## Electron affinity and band gap of films with (11-20) faces

We report the electron affinity and band gap of 14 films with (11-20) faces. The values were obtained from PBEsol+D3(BJ) calculations in GPAW 26.7.0. Structural relaxation was carried out earlier with a separate method, r2SCAN.

| crystal | crystal structure | film | electron affinity (eV) | band gap (eV) |
|---|---|---|---|---|
| Ga2AsP(11-20) | R3m | 5.9 Å | 4.877 | 0.343 |
| GaInSbP(11-20) | P3m1 | 6.3 Å | 4.650 | 0.309 |
| CdHgSeS(11-20) | P3m1 | 8.5 Å | 4.549 | 1.232 |
| MgHg2S3(11-20) | P3m1 | 6.2 Å | 4.356 | 1.446 |
| ZnHgTeSe(11-20) | P3m1 | 8.6 Å | 4.355 | 1.117 |
| InBP2(11-20) | R3m | 7.3 Å | 4.346 | 0.605 |
| ZnCdSe2(11-20) | P3m1 | 12.4 Å | 4.317 | 1.380 |
| CdSe(11-20) | wurtzite | 8.6 Å | 4.314 | 1.570 |
| MgHg2Te2S(11-20) | P3m1 | 6.7 Å | 4.259 | 1.109 |
| InAs(11-20) | wurtzite | 8.6 Å | 4.074 | 1.048 |
| Al2GaAs2P(11-20) | P3m1 | 4.0 Å | 3.747 | 1.931 |
| Al2InP3(11-20) | P3m1 | 4.0 Å | 3.600 | 2.190 |
| Ga2AsN(11-20) | P3m1 | 3.6 Å | 3.232 | 2.109 |
| AlBN2(11-20) | P3m1 | 4.3 Å | 3.091 | 1.916 |

A larger band gap generally goes with a smaller electron affinity, although not in every case. MgHg2S3(11-20) and InAs(11-20) run against this tendency. MgHg2S3(11-20) has the larger band gap of the two (1.446 eV against 1.048 eV), yet its electron affinity is larger (4.356 eV against 4.074 eV). Ga2AsP(11-20) shows the largest electron affinity, 4.877 eV. At the other end, AlBN2(11-20) has the smallest electron affinity, 3.091 eV.